Below, the volume per atom and density of 10 crystals that contain mercury are shown. These values were obtained from rev-vdW-DF2 calculations in VASP. The mean atomic mass is fixed by the formula. It is not obtained from the calculations.

| crystal | volume per atom (Å³) | density (g/cm³) | mean atomic mass (u) |
|---|---|---|---|
| HgPb3Te4 (R3m) | 43.071 | 6.4 | 166.57 |
| HgZnTe2 (Pmn2_1) | 36.180 | 6.0 | 130.29 |
| Hg2TeSe (R3m) | 32.948 | 7.7 | 151.94 |
| Zn3HgTe4 (R3m) | 30.574 | 6.2 | 113.39 |
| HgSbAs (R3m) | 28.757 | 7.6 | 132.42 |
| Hg3SnTeSe3 (P4mm) | 25.847 | 8.7 | 135.62 |
| HgTe2C (R3m) | 24.055 | 8.1 | 116.95 |
| Hg3SO6 (P3_121) | 14.914 | 8.1 | 72.98 |
| HgWTeO6 (P-42_1m) | 14.460 | 7.8 | 67.56 |
| HgWSO6 (P-42_1m) | 13.888 | 6.8 | 56.94 |

A tendency is seen between mean atomic mass and volume per atom. Where the mean atomic mass is higher, the volume per atom is mostly larger too. Hg3SnTeSe3 is an exception. Its mean atomic mass is higher than that of HgZnTe2 (135.62 u against 130.29 u). Yet its volume per atom, 25.847 Å³, is smaller than that of HgZnTe2, 36.180 Å³. Of these crystals, 3 contain oxygen. Their mean volume per atom is 14.421 Å³. For the others, it is 31.633 Å³. The volume per atom ranges from 13.888 Å³ for HgWSO6 to 43.071 Å³ for HgPb3Te4.

These results do not establish that all of the crystals can be made. Some exist only on paper.